Collected below are the maximum gap near the Fermi level and maximum atomic spin moment of 8 point defects in crystals that contain hydrogen, obtained from PBE calculations carried out with VASP.

```
crystal,crystal structure,defect,max. gap near the Fermi level (eV),max. spin moment of an atom (μB)
BaNaPdH3,P6_3/mmc,"Ca-doped, cell of 36 atoms",1.16,0.07
RbKH2,R-3m,"Rb vacancy, cell of 27 atoms",3.22,0.04
LiH2N,Fddd,12.5% Si,0.95,0.24
Fe2PbAs2H2O10,C2/m,25% Pt,0.25,3.96
NaLiSiH6,F-43m,"H vacancy, cell of 35 atoms",1.09,0.10
Sc2P3H3O9,P6_3/m,"H vacancy, cell of 33 atoms",1.68,0.26
LiHS,Pcca,"H vacancy (site 2 of 2), cell of 47 atoms",3.22,0.47
RbNaH2O2,Pm,"H vacancy (site 2 of 2), cell of 47 atoms",1.80,0.68
```

Across these crystals, maximum gap near the Fermi level and maximum atomic spin moment appear to vary independently of one another.